### Table of minimum direct gap and mean nearest-neighbour distance for films that contain scandium

I ran r2SCAN calculations in VASP 6.6.1 for 15 films that contain scandium, and the table collects their minimum direct gap and mean nearest-neighbour distance.

| crystal | crystal structure | film | minimum direct gap (eV) | mean nearest-neighbour distance (Å) |
|---|---|---|---|---|
| Sc2HfGeO7(010) | Cm | 4.4 Å | 3.871 | 1.8724 |
| ScAlN2(11-20) | P3m1 | 6.7 Å | 2.623 | 1.8866 |
| Sc2TaNbO8(001) | Immm | 6.8 Å | 3.691 | 1.9651 |
| ScTaO4(010) | P-1 | 10.2 Å | 2.945 | 1.9659 |
| ScAl5N6(010) | C2/m | 13.2 Å | 1.309 | 1.9698 |
| YSc4N5(100) | C2/m | 9.3 Å | 0.910 | 2.1034 |
| Sc2O3(0001) | P-3m1 | 5.5 Å | 4.453 | 2.1240 |
| Sc3AlInN5(010) | Imm2 | 4.5 Å | 1.567 | 2.1373 |
| Sc4InN5(110) | I4/mmm | 6.8 Å | 1.373 | 2.2136 |
| Sc3InN4(100) | I4/mmm | 6.8 Å | 1.655 | 2.2215 |
| YScN2(010) | C2/m | 14.9 Å | 0.679 | 2.2292 |
| YSc5N6(010) | Cmmm | 6.8 Å | 0.632 | 2.2506 |
| YScInN3(010) | Imm2 | 9.4 Å | 1.843 | 2.2768 |
| ScNiSb(110) | half-Heusler | 12.8 Å | 0.216 | 2.5648 |
| ScCuTe2(11-20) | P3m1 | 8.5 Å | 1.259 | 2.6168 |

Of all entries, Sc2O3(0001) has the largest minimum direct gap, at 4.453 eV, and ScNiSb(110) has the smallest, at 0.216 eV. Crystals with a larger minimum direct gap mostly have a smaller mean nearest-neighbour distance, though not in every case. One exception is YScInN3(010): its minimum direct gap is larger than that of YSc4N5(100) (1.843 eV against 0.910 eV), yet its mean nearest-neighbour distance is larger (2.2768 Å against 2.1034 Å). Mean minimum direct gap: 3.740 eV for the 4 crystals that contain oxygen, 1.279 eV for all others.